The density, longitudinal speed of sound, transverse speed of sound and shear modulus of crystals that contain germanium

What follows is a table of 6 crystals that contain germanium with their density, longitudinal speed of sound, transverse speed of sound and shear modulus, each value calculated with r2SCAN in VASP.

| crystal | density (g/cm³) | longitudinal speed of sound (km/s) | transverse speed of sound (km/s) | shear modulus (GPa) |
|---|---|---|---|---|
| LaNbSiGeO8 (I-4m2) | 5.149 | 6.9 | 3.2 | 52 |
| YAgGe (P-62m) | 7.226 | 4.8 | 2.8 | 57 |
| Si2Ge (I-4m2) | 3.413 | 7.2 | 4.4 | 66 |
| ThRu2Ge2 (I4/mmm) | 10.548 | 5.0 | 2.7 | 78 |
| Nb4Co4Si3Ge (P-43m) | 7.171 | 7.1 | 4.0 | 116 |
| GeC (wurtzite) | 5.892 | 8.3 | 5.2 | 162 |

The transverse speed of sound and the density broadly run against each other here, so that a higher transverse speed of sound usually comes with a lower density. An example that does not follow the pattern is Nb4Co4Si3Ge, whose transverse speed of sound of 4.0 km/s exceeds the 3.2 km/s of LaNbSiGeO8, while the density of Nb4Co4Si3Ge (7.171 g/cm³) is higher than that of LaNbSiGeO8 (5.149 g/cm³). If you separate out the 3 crystals that contain silicon, their mean density is 5.244 g/cm³, against 7.889 g/cm³ for the remaining ones. ThRu2Ge2 comes out with the highest density in the table (10.548 g/cm³), and Si2Ge with the lowest density (3.413 g/cm³).